Below are 9 crystals that contain selenium. The columns give their density of states near the Fermi level and formation energy. These values come from rev-vdW-DF2 calculations in VASP. The mean atomic mass does not come from the calculations. The formula fixes it.

```
crystal,structure,mean atomic mass (u),DOS within 0.2 eV of the Fermi level (states/eV per atom),formation energy (eV/atom)
NbTeSe,P-6m2,99.8,1.10,-0.6348
Nb2SeS3,P3m1,60.2,0.90,-1.1244
TiTeSe,P-6m2,84.8,0.60,-0.7939
MoSnSe2S2,P2/m,72.8,0.57,-0.4315
GaHgSeS,R3m,95.3,0.57,-0.1803
TaSnSe4,P2/m,102.6,0.44,-0.5402
Ga4Te5Se,R-3m,99.6,0.41,-0.1964
In2SnTe2Se2,R3m,108.8,0.24,-0.3560
Ge2BiSbSe5,R3m,96.8,0.10,-0.2644
```

The density of states near the Fermi level mostly falls as the formation energy grows. A few crystals may break this pattern. An exception: GaHgSeS has a formation energy of -0.1803 eV/atom, above the -0.3560 eV/atom of In2SnTe2Se2. Its density of states near the Fermi level, 0.57 states/eV per atom, is higher than the 0.24 states/eV per atom of In2SnTe2Se2. The formation energy ranges from -1.1244 eV/atom to -0.1803 eV/atom. The low end is Nb2SeS3. The high end is GaHgSeS.

Calculations of this kind do not show whether all of these crystals can be made. Some exist only on paper.